To get a feel for how such data can be read, we start from a table of 9 crystals with the bcc structure. Their volume per atom and density were calculated with PBEsol in the unnamed plane-wave code.

| crystal | volume per atom (Å³) | density (g/cm³) |
|---|---|---|
| Cl | 19.3 | 3.05 |
| Se | 19.2 | 6.82 |
| Gd | 31.0 | 8.43 |
| Ag | 16.8 | 10.67 |
| Pb | 30.0 | 11.46 |
| Ru | 13.8 | 12.19 |
| Rh | 13.9 | 12.30 |
| W | 15.7 | 19.45 |
| Os | 14.4 | 22.00 |

The density and the volume per atom generally move in opposite directions here: where the density is higher, the volume per atom is usually smaller. Not every pair follows the trend, however. Gd has a higher density than Cl, with 8.43 g/cm³ compared with 3.05 g/cm³, but its volume per atom of 31.0 Å³ is larger than the 19.3 Å³ of Cl. It may seem surprising that Gd is denser than Cl when its volume per atom is larger. The reason is simply that its mean atomic mass, 157.25 u, is higher than that of Cl, 35.45 u. Because density is this mass divided by the volume per atom, the heavier atoms more than make up for the extra room. The tendency also fails for Pb compared with Se. Here Pb is the crystal with the higher density (11.46 g/cm³ versus 6.82 g/cm³), and still its volume per atom is larger, since it comes to 30.0 Å³, whereas Se has 19.2 Å³. Comparing Pb and Se, we find that Pb has the larger volume per atom but still the higher density. Density is the mean atomic mass divided by the volume per atom, and the mean atomic mass of Pb is 207.20 u, compared with 78.97 u for Se. That difference in mass explains the result. If we sort the table by volume per atom, Gd comes out on top with 31.0 Å³, and Ru sits at the bottom with 13.8 Å³.